### The Debye temperature, Poisson's ratio and volume per atom of crystals of space group Cc

Below are calculated values of the Debye temperature, Poisson's ratio and volume per atom for 11 crystals of space group Cc. The method is PET-OMat-S, and the program is UPET.

| crystal | elastic Debye temperature (K) | Poisson's ratio | volume per atom (Å³) |
|---|---|---|---|
| Au2SiS3 | 167.5 | 0.19 | 27.472 |
| HfAu2S3 | 90.1 | 0.19 | 29.294 |
| WSnO5 | 398.2 | 0.22 | 12.644 |
| Al3Sb2As | 308.2 | 0.25 | 27.799 |
| ZnInSiN3 | 556.5 | 0.27 | 12.187 |
| Hf2SiN4 | 430.3 | 0.29 | 11.837 |
| NbGaBi | 250.4 | 0.29 | 22.100 |
| MgZnTeSe | 226.3 | 0.31 | 28.448 |
| Pd3PtSi3Ge | 333.6 | 0.33 | 15.549 |
| ScAlAsP | 265.4 | 0.39 | 24.756 |
| ScAgSeS | 162.7 | 0.42 | 26.260 |

No clear link between the volume per atom and the Poisson's ratio can be seen here.